Calculated values of formation energy and mean nearest-neighbour distance for 10 crystals that contain aluminium follow. Method: PET-OMat-S+D3(BJ). Program: UPET 0.3.1. The mean atomic mass is not calculated but follows from the formula.

| crystal | formation energy (eV/atom) | mean atomic mass (u) | mean nearest-neighbour distance (Å) |
|---|---|---|---|
| Al3InN4 (Cmmm) | -0.8846 | 31 | 2.062 |
| Sc4AlInN6 (Cmmm) | -1.5431 | 34 | 2.162 |
| Al4Se3S (R3m) | -0.7075 | 47 | 2.420 |
| Al5InSb6 (C222) | -0.0483 | 82 | 2.678 |
| Al2SbAs (R3m) | -0.1967 | 63 | 2.513 |
| AlGaCl6 (C2) | -1.5958 | 39 | 2.338 |
| Al4GaSb5 (R3m) | -0.0628 | 79 | 2.661 |
| YSc4Al2N7 (R3m) | -1.7993 | 30 | 2.188 |
| LiAlC (half-Heusler) | -0.2282 | 15 | 2.102 |
| Al3Ga5Sb6As2 (Pm) | -0.1169 | 82 | 2.571 |

Of these crystals, Al5InSb6 has the highest formation energy, at -0.0483 eV/atom, and YSc4Al2N7 the lowest formation energy, at -1.7993 eV/atom. The formation energy mostly follows the mean atomic mass, being higher in crystals whose mean atomic mass is higher. AlGaCl6 is an exception: its mean atomic mass is higher than that of LiAlC (39 u against 15 u), yet its formation energy is lower (-1.5958 eV/atom against -0.2282 eV/atom). The formation energy averages -0.1062 eV/atom among the 4 crystals that contain antimony and -1.1264 eV/atom among the others.